Calculated effective hole mass and effective electron mass for 17 crystals that contain magnesium follow. Method: PBEsol, program: VASP 6.6.1. The mean atomic mass column comes from the chemical formula, not from the calculations. Calculations like these say nothing about synthesis. Some of the crystals listed exist only on paper.

| crystal | structure | hole mass (mₑ) | mean atomic mass (u) | electron mass (mₑ) |
|---|---|---|---|---|
| MgZnCd2Te4 | Amm2 | 0.2 | 103 | 0.085 |
| Ca2MgCd3Sb4 | Cm | 0.2 | 93 | 0.164 |
| MgPbS2 | R-3m | 0.3 | 74 | 0.294 |
| MgGeSbAs | P-4 | 0.1 | 73 | 0.053 |
| Mg4Te3Se | P-4m2 | 0.4 | 70 | 0.189 |
| MgSiAs2 | I-42d | 0.2 | 51 | 0.345 |
| MgZn3CdS5 | R3m | 0.5 | 49 | 0.173 |
| Mg5Se2S3 | Cm | 0.9 | 38 | 0.222 |
| MgZn5O6 | Cm | 0.6 | 37 | 0.179 |
| Mg6SeS5 | P31m | 0.6 | 32 | 0.244 |
| Mg2TiSnO6 | P4/mmm | 1.3 | 31 | 0.291 |
| Mg8SeS7 | P3m1 | 0.7 | 31 | 0.246 |
| MgZnO2 | R-3m | 1.1 | 30 | 0.268 |
| MgSc2GeO6 | P2_1/c | 1.3 | 28 | 1.585 |
| MgZnSiO4 | Imma | 1.1 | 26 | 0.341 |
| MgCrO4 | I4_1/amd | 3.5 | 23 | 1.452 |
| Mg3B2O6 | Pnnm | 3.3 | 17 | 0.442 |

- The largest effective hole mass in the table belongs to MgCrO4 (3.5 mₑ), the smallest to MgGeSbAs (0.1 mₑ).
- In most pairs of crystals, the one with the larger effective hole mass has the lower mean atomic mass.
- MgZnCd2Te4 and MgGeSbAs go against this tendency. MgZnCd2Te4 has the larger effective hole mass (0.2 mₑ against 0.1 mₑ), yet its mean atomic mass is higher: 103 u against 73 u.
- The same break in the trend shows for MgPbS2 and MgSiAs2. The effective hole mass of MgPbS2 is larger, 0.3 mₑ against 0.2 mₑ, while its mean atomic mass (74 u) is higher than that of MgSiAs2 (51 u).
- Averaged over the 7 crystals that contain oxygen, effective hole mass is 1.7 mₑ. Over the remaining crystals it is 0.4 mₑ.